Computed effective electron mass, mean nearest-neighbour distance and effective hole mass across crystals that contain hafnium

For 8 crystals that contain hafnium, the effective electron mass, mean nearest-neighbour distance and effective hole mass shown below come from calculations with r2SCAN, run in VASP.

| crystal | electron mass (mₑ) | mean nearest-neighbour distance (Å) | hole mass (mₑ) |
|---|---|---|---|
| HfSi2PbO8 (Imm2) | 0.309 | 1.81 | 1.7 |
| Hf2Si3C5 (P3m1) | 0.744 | 1.95 | 2.0 |
| BaHf2PbO6 (Amm2) | 0.908 | 2.17 | 1.6 |
| ZrHfGe2O6 (P4mm) | 0.524 | 2.04 | 0.7 |
| HfSnO4 (Pmma) | 0.760 | 1.97 | 3.9 |
| ZrHf3Sn4S16 (P2/m) | 0.249 | 2.55 | 0.7 |
| HfGeSn2O8 (Pmmm) | 0.278 | 2.00 | 1.7 |
| LaHfNO2 (Pmma) | 0.558 | 2.15 | 0.6 |

Looking at mean nearest-neighbour distance alone, ZrHf3Sn4S16 leads with 2.55 Å, and HfSi2PbO8 trails with 1.81 Å. As a rule, the mean nearest-neighbour distance falls as the effective hole mass rises in this table. The tendency has exceptions, among them HfSnO4 and HfSi2PbO8. Although the effective hole mass of HfSnO4 is larger, at 3.9 mₑ against 1.7 mₑ, its mean nearest-neighbour distance is larger: 1.97 Å against 1.81 Å.